**A look at density and band gap in crystals that contain phosphorus**

Calculations with r2SCAN+rVV10, run in the unnamed plane-wave code, supplied the density and band gap of the 18 crystals that contain phosphorus collected in the table below. One column stands apart: the mean atomic mass is read off the formula, not obtained from the calculations.

| crystal | density (g/cm³) | band gap (eV) | mean atomic mass (u) |
|---|---|---|---|
| PH20C20S12O4F6 (P-1) | 1.94 | 0.00 | 14 |
| GaIn2AsP2 (Cc) | 4.96 | 1.02 | 73 |
| AlBPN (Amm2) | 2.25 | 0.00 | 21 |
| V3Ga3P8 (P-6) | 3.57 | 0.00 | 44 |
| Sc2PBrCl2 (P2/m) | 2.62 | 1.70 | 45 |
| Ga3As2P (I-4m2) | 4.98 | 1.44 | 65 |
| Al2PBrCl2 (P2/m) | 2.48 | 2.26 | 39 |
| Ga2PN (P-3m1) | 5.93 | 0.00 | 46 |
| GaRh5P (P4/mmm) | 10.57 | 0.00 | 88 |
| GaB5PN5 (P3m1) | 3.10 | 0.00 | 19 |
| AgBiPCl (Pmn2_1) | 6.77 | 0.76 | 96 |
| NiPb3P4 (I-42m) | 6.69 | 0.00 | 101 |
| ZrTiCo2P2 (P-4m2) | 6.23 | 1.28 | 53 |
| AlB5PN5 (P3m1) | 2.53 | 0.00 | 15 |
| Ga2AsP (R3m) | 4.79 | 1.48 | 61 |
| Al4GaP5 (Imm2) | 2.71 | 1.85 | 33 |
| AlGa5P6 (R3) | 3.85 | 1.79 | 47 |
| AlGaIn3P5 (Cm) | 4.26 | 1.63 | 60 |

PH20C20S12O4F6 has the lowest density in the table (1.94 g/cm³), and GaRh5P the highest (10.57 g/cm³). There is a general trend linking the two properties. Crystals whose density is higher mostly have a mean atomic mass that is higher too. The comparison between Ga2PN and Ga2AsP breaks the pattern. The density is 5.93 g/cm³ for Ga2PN and 4.79 g/cm³ for Ga2AsP, but the mean atomic mass of Ga2PN, 46 u, is lower than the 61 u found for Ga2AsP. Why is Ga2AsP less dense than Ga2PN when its atoms are heavier? Because they are packed less tightly, at 21.271 Å³ per atom against 12.901 Å³, and the extra space outweighs the extra mass. Likewise, the density of GaB5PN5 is higher than that of Al2PBrCl2, 3.10 g/cm³ against 2.48 g/cm³, and still its mean atomic mass is lower, with 19 u for GaB5PN5 compared with 39 u for Al2PBrCl2. At first sight it seems odd that Al2PBrCl2 is the less dense of the two, since its atoms are heavier than those of GaB5PN5. The explanation lies in space: each atom of Al2PBrCl2 takes up 26.340 Å³ on average, against 10.021 Å³ for GaB5PN5, and that more than offsets the extra mass. The 3 crystals in the table that contain boron have a mean density of 2.63 g/cm³, compared with 4.82 g/cm³ for the rest.